The table contains 13 crystals that contain palladium together with their mean nearest-neighbour distance, formation energy and density, which were calculated with MACE-MPA-0 in MACE 0.3.16.

```
crystal	mean nearest-neighbour distance (Å)	formation energy (eV/atom)	density (g/cm³)
PdPtSi4 (Fdd2)	2.4005	-0.363	7.1
PdAs2O6 (P-31m)	1.9138	-1.076	5.9
La2AuPdSi4 (Amm2)	2.6426	-0.585	7.0
PdPtAs4 (P-1)	2.4530	-0.313	8.1
Fe2Co2Pd (R3m)	2.5387	0.102	8.9
YAlPd (P-62m)	2.8035	-0.889	6.0
KPd2O3 (R-3m)	2.1677	-0.919	4.8
NaPd2O3 (R-3m)	2.1178	-0.892	5.2
Mn2Ni4AuPd (Pmmm)	2.6214	-0.085	10.3
Pd2Pt (CdI2 type)	2.7900	-0.023	14.6
Co2PdRuSi8 (Pmm2)	2.3381	-0.374	5.3
Ba4PdO6 (R-3c)	2.3424	-2.170	6.3
FePd2Rh (Heusler)	2.6864	0.123	10.3
```

FePd2Rh came out with the highest formation energy, 0.123 eV/atom, and Ba4PdO6 with the lowest formation energy, −2.170 eV/atom. Crystals with a higher formation energy tended to have a higher density as well. The trend was broken by NaPd2O3 and Ba4PdO6: although the formation energy of NaPd2O3 (−0.892 eV/atom) was higher than that of Ba4PdO6 (−2.170 eV/atom), its density (5.2 g/cm³) was lower than that of Ba4PdO6 (6.3 g/cm³). The mean formation energy was −1.264 eV/atom for the 4 crystals that contain oxygen and −0.267 eV/atom for the remaining ones.

It should be kept in mind that calculations of this kind cannot tell whether every one of these crystals can be made. Some have only been proposed on paper.